In a series of Quantum ESPRESSO calculations with PBEsol, the mean nearest-neighbour distance and density were determined for 10 crystals of space group P6/mmm, and the table summarizes the outcome.

| crystal | mean nearest-neighbour distance (Å) | density (g/cm³) |
|---|---|---|
| VP2 | 2.4379 | 4.979 |
| CaGa2 | 2.7275 | 4.667 |
| TiC2 | 1.8335 | 5.178 |
| KIn9Co2 | 2.7630 | 7.207 |
| HfPt6Si6 | 2.4893 | 12.685 |
| LaRe3Si2 | 2.6423 | 12.267 |
| La2Zn3Pd4Ge3 | 2.7102 | 8.623 |
| TiCo6Si6 | 2.3378 | 6.399 |
| HfCo6Si6 | 2.3486 | 7.703 |
| ZrCo6Si6 | 2.3492 | 6.706 |

At the upper end of the density values stands HfPt6Si6 with 12.685 g/cm³, and at the lower end stands CaGa2 with 4.667 g/cm³. Across this table, the density and the mean nearest-neighbour distance show no clear relation to each other. Averaged over the 5 crystals that contain silicon, the density comes to 9.152 g/cm³, compared with 6.131 g/cm³ for the others. Along the series TiCo6Si6 6.399 g/cm³, ZrCo6Si6 6.706 g/cm³, HfCo6Si6 7.703 g/cm³, in which a single element is replaced by the next heavier member of its group, the density rises at every step.